Below are the distance to the site's neighbours, maximum atomic spin moment and density of states near the Fermi level of 6 manganese-doped crystals that contain cobalt. Every value was computed with r2SCAN using the unnamed code.

| crystal | crystal structure | defect | mean distance to neighbours (Å) | max. spin moment of an atom (μB) | DOS within 0.4 eV of the Fermi level (states/eV per atom) |
|---|---|---|---|---|---|
| Co3Mo | P6_3/mmc | Mn-doped, cell of 24 atoms | 2.533 | 3.45 | 0.893 |
| Co | fcc | Mn-doped, cell of 27 atoms | 2.531 | 3.41 | 0.718 |
| Al3Co | P4/mmm | Mn-doped, cell of 32 atoms | 2.592 | 2.85 | 0.432 |
| AlFeCo2 | Heusler | Mn-doped, cell of 32 atoms | 2.523 | 3.35 | 0.297 |
| CoSi | CsCl type | Mn-doped, cell of 32 atoms | 2.367 | 1.05 | 0.255 |
| FeCo2Si | Heusler | Mn-doped, cell of 32 atoms | 2.410 | 3.08 | 0.230 |

The distance to the site's neighbours is largest for Mn-doped Al3Co and smallest for Mn-doped CoSi, at 2.592 Å and 2.367 Å respectively. Crystals with a larger distance to the site's neighbours mostly show a higher density of states near the Fermi level as well, with some exceptions. One exception is Mn-doped Al3Co against Mn-doped Co3Mo: Mn-doped Al3Co has the larger distance to the site's neighbours (2.592 Å against 2.533 Å), yet its density of states near the Fermi level is lower, at 0.432 states/eV per atom compared with 0.893 states/eV per atom. The distance to the site's neighbours of Mn-doped Co and of Mn-doped AlFeCo2 is nearly identical, at 2.531 Å and 2.523 Å, yet the density of states near the Fermi level is 0.718 states/eV per atom for Mn-doped Co and 0.297 states/eV per atom for Mn-doped AlFeCo2.